Here we compare 7 crystals of space group R-3m that contain sulfur. We calculate their lattice parameter c, density and mean nearest-neighbour distance with LDA, using GPAW.

```
crystal,c (Å),density (g/cm³),mean nearest-neighbour distance (Å)
NaScS2,19.31,2.9,2.6096
KBiS2,21.61,5.1,2.8836
ZnHgS2,18.15,7.8,2.5489
YAgS2,17.49,5.5,2.7031
Pb2TeS,21.07,8.4,2.9978
Hg2TeS,19.93,10.1,2.7999
GaS,22.71,4.1,2.3282
```

We see no clear link between the lattice parameter c and the density here. The lattice parameter c ranges from 17.49 Å for YAgS2 to 22.71 Å for GaS.